## Calculated transverse speed of sound, static permittivity and Poisson's ratio for crystals of three elements

10 crystals of three elements. Columns: transverse speed of sound, static permittivity and Poisson's ratio. Values calculated with PBE, run in the unnamed code.

```
crystal,transverse speed of sound (km/s),static relative permittivity,Poisson's ratio
Si3Ge3N8 (R-3m),6.2,15.4,0.188
Sc4GaN5 (C2/m),5.2,62.8,0.232
Al2AsP (C2),3.8,11.0,0.257
Al4AsP3 (Amm2),4.1,10.7,0.259
Na7LiSe4 (P-43m),2.3,8.8,0.263
LiAgH2 (Pmn2_1),2.2,9.2,0.285
Al3GaS6 (R3),3.8,18.6,0.287
BaClF (P4/nmm),2.0,10.1,0.308
MgZnSe2 (P3m1),2.2,9.1,0.326
Na3Li5Se4 (P-43m),1.9,10.3,0.343
```

Of all entries, Sc4GaN5 has the highest static permittivity and Na7LiSe4 the lowest (62.8 and 8.8). In most rows a higher static permittivity goes with a higher transverse speed of sound. Na3Li5Se4 vs Na7LiSe4: the static permittivity of Na3Li5Se4 is higher (10.3 vs 8.8), its transverse speed of sound lower (1.9 km/s vs 2.3 km/s). Contrary to the trend.